The table below covers 10 films that contain cobalt. The work function and density of states near the Fermi level in it were calculated with PW91, using VASP. The structures weren't relaxed again. They had been relaxed with PBE before.

| crystal | crystal structure | film | work function (eV) | DOS within 0.2 eV of the Fermi level (states/eV per atom) |
|---|---|---|---|---|
| Co2NiSi6(100) | Immm | 7.6 Å | 5.0 | 0.538 |
| CoNiSiGe(010) | Pmn2_1 | 10.6 Å | 4.7 | 0.756 |
| FeCo5Ru(100) | – | 8 Å, Ru at the surface | 4.6 | 1.446 |
| VCo2Si(110) | Heusler | 8.0 Å | 4.7 | 0.847 |
| Co2SeC(100) | Pmn2_1 | 8.3 Å | 5.2 | 0.531 |
| TiMnCo2(110) | Heusler | 6.2 Å | 4.5 | 0.935 |
| Fe2Co5(001) | – | 12 Å, Fe at the surface | 4.7 | 1.272 |
| CoNiSi4(101) | P4/mmm | 9.3 Å | 5.1 | 0.231 |
| CoN(110) | zinc blende | 6.0 Å | 5.1 | 0.783 |
| FeCo(010) | P2_1/m | 16.0 Å | 4.8 | 0.983 |

If you sort by density of states near the Fermi level, the work function mostly goes down, so a higher density of states near the Fermi level tends to come with a smaller work function. Not every crystal fits, though. Fe2Co5(001) has a density of states near the Fermi level of 1.272 states/eV per atom against 0.935 states/eV per atom for TiMnCo2(110), but its work function, at 4.7 eV, is larger than the 4.5 eV of TiMnCo2(110). Going by the trend, FeCo(010) has the higher density of states near the Fermi level, 0.983 states/eV per atom against 0.756 states/eV per atom for CoNiSiGe(010), so one would expect the usual ordering in work function. It does not hold here either, since 4.8 eV for FeCo(010) is larger than 4.7 eV for CoNiSiGe(010). The work function spans from 4.5 eV for TiMnCo2(110) up to 5.2 eV for Co2SeC(100).